Each of the 7 films with (11-20) faces that contain selenium in this table has its surface energy and work function given, calculated with LDA in GPAW 26.7.0.

| crystal | crystal structure | film | surface energy (J/m²) | work function (eV) |
|---|---|---|---|---|
| CrAgTeSe(11-20) | R3m | 7.5 Å | 0.587 | 4.83 |
| Pb2TeSe(11-20) | R-3m | 6.6 Å | 0.614 | 4.67 |
| ScCoTeSe(11-20) | P3m1 | 7.4 Å | 1.060 | 4.56 |
| Pb3SeS2(11-20) | P-3m1 | 6.3 Å | 0.699 | 4.40 |
| TaPbSe2(11-20) | P-6m2 | 8.5 Å | 1.091 | 4.37 |
| NaNbSeS(11-20) | P-6m2 | 5.1 Å | 1.269 | 4.19 |
| LuCoTeSe(11-20) | P3m1 | 7.5 Å | 1.062 | 4.17 |

The work function ranges from 4.17 eV for LuCoTeSe(11-20) up to 4.83 eV for CrAgTeSe(11-20). Crystals with a higher surface energy mostly have a smaller work function.

Pb3SeS2(11-20) and ScCoTeSe(11-20) are one counterexample. The surface energy of ScCoTeSe(11-20) (1.060 J/m²) is higher than that of Pb3SeS2(11-20) (0.699 J/m²), but the work function of ScCoTeSe(11-20) (4.56 eV) is larger than that of Pb3SeS2(11-20) (4.40 eV). Split the table: 4 crystals contain tellurium. Their mean work function is 4.56 eV, against 4.32 eV for the rest.